None of the values in this table are measured. The minimum direct gaps of these 7 crystals that contain arsenic come from PBEsol0 calculations carried out in the unnamed plane-wave code. The structures used here had already been relaxed with another method, PBE. The mean atomic mass in the table is not a calculated result. It follows directly from the chemical formula.

```
crystal             minimum direct gap (eV)  mean atomic mass (u)
InAs (zinc blende)                      0.6                 94.87
In5As3P2 (Imm2)                         0.9                 86.08
AlInSbAs (P3m1)                         1.0                 84.62
GaAs (zinc blende)                      1.5                 72.32
AlAs (zinc blende)                      3.2                 50.95
Al4GaAs4P (R3m)                         2.7                 50.83
BAs (zinc blende)                       4.8                 42.87
```

As a rule, the crystals with a higher mean atomic mass have a smaller minimum direct gap, though the rule is not strict. A counterexample is AlAs, which has a higher mean atomic mass than Al4GaAs4P (50.95 u against 50.83 u) and still a minimum direct gap that is larger (3.2 eV against 2.7 eV). The largest minimum direct gap in the table belongs to BAs, at 4.8 eV, and the smallest to InAs, at 0.6 eV. The mean minimum direct gap is 0.8 eV for the 3 crystals that contain indium and 3.0 eV for all the others. Consider BAs 4.8 eV, AlAs 3.2 eV, GaAs 1.5 eV, InAs 0.6 eV. One element is replaced by the next one down its group each time, and each time the minimum direct gap goes down.